### Results for films that contain scandium: electron affinity, band gap and ionisation energy

The table lists electron affinity, band gap and ionisation energy for 8 films that contain scandium. All values were calculated with HSE06 in the unnamed code. The structures were not relaxed with the method used here. They were relaxed with PBEsol first.

```
crystal           crystal structure    film  electron affinity (eV)  band gap (eV)  ionisation energy (eV)
ScGaO3(11-20)                   R3c  10.3 Å                    3.13           4.85                    7.98
ScIn2Cu3O6(010)                C2/m   9.8 Å                    3.12           1.78                    4.90
ScAl2InN4(11-20)               P3m1   8.3 Å                    2.86           2.48                    5.34
Sc2O3(0001)                   P-3m1   5.5 Å                    2.49           5.66                    8.16
Li2ScInO4(100)                I-4m2   6.4 Å                    2.13           3.91                    6.04
Y2ScGaN4(11-20)                 R3m   6.6 Å                    1.75           2.05                    3.79
Sc2TiSiO7(010)                   Cm  13.0 Å                    1.69           5.64                    7.34
Ba3Sc2O6(101)                I4/mmm  12.1 Å                    1.08           3.95                    5.03
```

Crystals with a larger band gap mostly have a higher ionisation energy too. An exception is Y2ScGaN4(11-20). It has a larger band gap than ScIn2Cu3O6(010) (2.05 eV and 1.78 eV), yet a lower ionisation energy (3.79 eV and 4.90 eV). At 8.16 eV, the ionisation energy of Sc2O3(0001) is the highest here. The ionisation energy of Y2ScGaN4(11-20), 3.79 eV, is the lowest.